Table of maximum gap near the Fermi level and maximum atomic spin moment for point defects in crystals that contain nitrogen

This entry gives maximum gap near the Fermi level and maximum atomic spin moment for 14 point defects in crystals that contain nitrogen. The values come from LDA calculations in GPAW 26.7.0. Before these calculations, all structures had been relaxed with r2SCAN.

```
crystal     crystal structure                                              defect  max. gap near the Fermi level (eV)  max. spin moment of an atom (μB)
AlGa5N6                    R3                                              10% Fe                                 0.6                              3.61
AlGaB2N4                 Amm2  N vacancy (next to 2 Al and 2 B), cell of 31 atoms                                 1.9                              0.06
Ge2SiN4                 I-42d                        Ge vacancy, cell of 27 atoms                                 1.9                              0.25
AlGaB4N6                   Pm           N vacancy (site 3 of 6), cell of 23 atoms                                 2.3                              0.11
Al5InN6                    Cm          Al vacancy (site 1 of 5), cell of 35 atoms                                 2.1                              0.22
GaAlN2                   P3m1                          Pb-doped, cell of 36 atoms                                 1.6                              0.13
Si2N2O                 Cmc2_1                          Sb-doped, cell of 30 atoms                                 2.5                              0.20
Si5GeN8                   I-4                          Bi-doped, cell of 56 atoms                                 2.0                              0.13
AlGa2N3                  Imm2                        Al vacancy, cell of 29 atoms                                 1.9                              0.23
Ga3AsN2                Cmc2_1          Ga vacancy (3-fold site), cell of 35 atoms                                 0.7                              0.14
AlBN2                     R3m                        Al vacancy, cell of 27 atoms                                 2.6                              0.30
Si3Ge2SnN8                 C2          Si vacancy (site 2 of 2), cell of 27 atoms                                 1.6                              0.30
BN                zinc blende                    F interstitial, cell of 55 atoms                                 2.3                              0.29
LiSi2N3                Cmc2_1                    H interstitial, cell of 37 atoms                                 3.4                              0.08
```

The largest maximum atomic spin moment is that of AlGa5N6 with 10% Fe, at 3.61 μB. The smallest maximum atomic spin moment is that of the N vacancy in AlGaB2N4, at 0.06 μB. Sorting by maximum gap near the Fermi level does not put the maximum atomic spin moment in any clear order.